## Formation energy and density for a set of crystals that contain silicon

Values: formation energy and density of 9 crystals that contain silicon, obtained from PBEsol calculations run in GPAW.

| crystal | structure | formation energy (eV/atom) | density (g/cm³) |
|---|---|---|---|
| Si7GeC6 | Cm | 0.45 | 3.42 |
| Si2Sn | Cm | 0.13 | 3.98 |
| Si4Sn3C | Pm | 0.31 | 4.62 |
| CoCuSi4 | R-3m | -0.24 | 4.83 |
| Si3PbC4 | Pmm2 | 0.27 | 5.90 |
| ZrHfV2Si4 | Pmmm | -0.41 | 6.73 |
| Pd2SiGe | Pmc2_1 | -0.55 | 8.55 |
| Ti3Ta3Si2C4 | P3m1 | -0.78 | 8.95 |
| HfRhSi | P-62m | -1.08 | 11.07 |

Crystals with a higher formation energy mostly have a lower density. Si4Sn3C goes against this: its formation energy is higher than that of Si2Sn (0.31 eV/atom against 0.13 eV/atom), yet its density is higher (4.62 g/cm³ against 3.98 g/cm³). The density ranges from 3.42 g/cm³ for Si7GeC6 to 11.07 g/cm³ for HfRhSi.